Surface energy, mean nearest-neighbour distance and work function of films with (001) faces from calculation

In what follows, 9 films with (001) faces are compared by their surface energy, mean nearest-neighbour distance and work function, all calculated with PBE in Quantum ESPRESSO 7.5.

| crystal | crystal structure | film | surface energy (J/m²) | mean nearest-neighbour distance (Å) | work function (eV) |
|---|---|---|---|---|---|
| Pt(001) | fcc | 13.9 Å | 1.906 | 2.78 | 5.70 |
| PdSi(001) | P2_13 | 9.8 Å | 0.600 | 2.49 | 4.59 |
| Cu(001) | fcc | 5.5 Å | 1.484 | 2.54 | 4.64 |
| Co(001) | Fd-3m | 6.0 Å | 2.397 | 2.31 | 4.33 |
| Ti(001) | fcc | 8.2 Å | 1.610 | 2.76 | 3.99 |
| NbC(001) | rock salt | 11.2 Å | 1.421 | 2.19 | 3.71 |
| ZrSi2(001) | Cmcm | 5.5 Å | 1.621 | 2.54 | 4.28 |
| CoTe2(001) | Pnnm | 3.9 Å | 0.486 | 2.40 | 4.63 |
| Ta2NbC3(001) | Immm | 9.5 Å | 3.309 | 2.17 | 4.01 |

Here the surface energy and the work function appear to vary independently of each other. The surface energy ranges from 0.486 J/m² for CoTe2(001) to 3.309 J/m² for Ta2NbC3(001).